### Calculated longitudinal speed of sound, formation energy, Young's modulus and minimum optical phonon frequency of crystals that contain titanium

Calculations with SevenNet-0 in SevenNet gave longitudinal speed of sound, formation energy, Young's modulus and minimum optical phonon frequency for 9 crystals that contain titanium. The results are listed below.

```
crystal,structure,longitudinal speed of sound (km/s),formation energy (eV/atom),Young's modulus (GPa),min. optical phonon at Γ (cm⁻¹)
TiSnPb2O6,Fm-3m,5.457,-1.868,174,-136.77
Ti2AlCu,P3m1,5.246,-0.147,50,65.07
TiVCo2,Pmm2,5.254,-0.286,91,68.81
Ti2NbSnO8,Imm2,7.462,-2.554,205,87.57
HfTiSi4,P2/c,5.787,-0.570,141,94.66
Ti3NbMn4,Fmmm,6.540,-0.296,164,94.98
TiIr2RuO8,Cmm2,6.220,-1.389,179,112.78
HfTi2CN2,Imm2,7.371,-1.540,349,127.08
TiTaSiC,R3m,5.788,-0.767,188,170.96
```

- Ti2AlCu has the highest formation energy in the table, -0.147 eV/atom. The lowest formation energy belongs to Ti2NbSnO8, with -2.554 eV/atom.
- Sorted by formation energy, the crystals show a mostly falling Young's modulus. A crystal with a higher formation energy usually has a lower Young's modulus.
- Compare TiTaSiC and TiSnPb2O6. For TiTaSiC, the formation energy is -0.767 eV/atom, for TiSnPb2O6 it is -1.868 eV/atom. So the formation energy of TiTaSiC is higher. But the Young's modulus of TiTaSiC, 188 GPa, is higher than that of TiSnPb2O6, 174 GPa.
- Of the crystals in the table, 3 contain oxygen. Mean formation energy of this group: -1.937 eV/atom. Mean formation energy of the others: -0.601 eV/atom.

Phonon frequencies are listed in the table. A negative value marks an imaginary frequency. An imaginary frequency means that the structure is not stable in this form. These calculations do not show whether all of these crystals can be made. Some exist only on paper.